**Results for beryllium-doped crystals: maximum gap near the Fermi level, substitution energy and distance to the site's neighbours**

I used the unnamed code with PBEsol to calculate the maximum gap near the Fermi level, substitution energy and distance to the site's neighbours for 12 beryllium-doped crystals. The table gives the values I obtained.

```
crystal    crystal structure                      defect  max. gap near the Fermi level (eV)  substitution energy (eV)  mean distance to neighbours (Å)
GaBO3                   R-3c  Be-doped, cell of 40 atoms                               3.955                     2.596                             1.52
BaInBO3F2              P-62c  Be-doped, cell of 48 atoms                               3.509                     3.373                             1.53
ZnS                   P6_3mc  Be-doped, cell of 32 atoms                               2.259                    -0.344                             2.16
ZnTe             zinc blende  Be-doped, cell of 32 atoms                               1.366                     0.186                             2.46
MgO2                    Pa-3  Be-doped, cell of 48 atoms                               3.919                     1.412                             1.90
MgGeP2                 I-42d  Be-doped, cell of 40 atoms                               1.314                     0.651                             2.24
MgSiP2                 I-42d  Be-doped, cell of 40 atoms                               1.197                     0.799                             2.26
LiO                 P6_3/mmc  Be-doped, cell of 32 atoms                               1.960                    -1.026                             1.90
SiO2                  P3_221  Be-doped, cell of 27 atoms                               4.989                     6.306                             1.59
GaN                 wurtzite  Be-doped, cell of 36 atoms                               2.045                     1.040                             1.81
SiC                   P6_3mc  Be-doped, cell of 48 atoms                               1.428                     3.706                             1.90
CdS              zinc blende  Be-doped, cell of 32 atoms                               1.145                    -0.532                             2.15
```

The distance to the site's neighbours ranges from 1.52 Å for Be-doped GaBO3 to 2.46 Å for Be-doped ZnTe. There is a rough trend in the table. The crystals with a larger distance to the site's neighbours usually have a smaller maximum gap near the Fermi level. For Be-doped ZnS and Be-doped SiC, the relation is reversed. The distance to the site's neighbours of Be-doped ZnS is larger (2.16 Å against 1.90 Å), but its maximum gap near the Fermi level is larger (2.259 eV against 1.428 eV). For the 5 crystals that contain oxygen, I got a mean distance to the site's neighbours of 1.69 Å, compared with 2.14 Å for all other crystals in the table. Here the defects carry no charge, and their energies assume that atoms are exchanged with the pure elements.